Calculated surface energy and mean nearest-neighbour distance of films with (110) faces

For 7 films with (110) faces, I ran PET-MAD-S 1.6 calculations in UPET and collected the surface energy and mean nearest-neighbour distance in the table below.

```
crystal        crystal structure    film  surface energy (J/m²)  mean nearest-neighbour distance (Å)
WSi2(110)                 I4/mmm   6.9 Å                    2.3                               2.5515
AlIr(110)              CsCl type  10.6 Å                    2.2                               2.5466
Na3Cu2F5(110)             I4/mmm   4.8 Å                    0.3                               2.0510
Cu(110)                      fcc   3.8 Å                    1.9                               2.4264
HfRu(110)              CsCl type   9.1 Å                    2.6                               2.7210
Mo(110)                      bcc  17.9 Å                    3.0                               2.6878
GaSb(110)            zinc blende  13.2 Å                    0.6                               2.6439
```

The extremes of the mean nearest-neighbour distance are HfRu(110) at 2.7210 Å and Na3Cu2F5(110) at 2.0510 Å. There is a tendency for the surface energy to be higher where the mean nearest-neighbour distance is larger. An exception to this is GaSb(110) compared with AlIr(110). Its mean nearest-neighbour distance is larger (2.6439 Å against 2.5466 Å), and still its surface energy (0.6 J/m²) is lower than that of AlIr(110) (2.2 J/m²).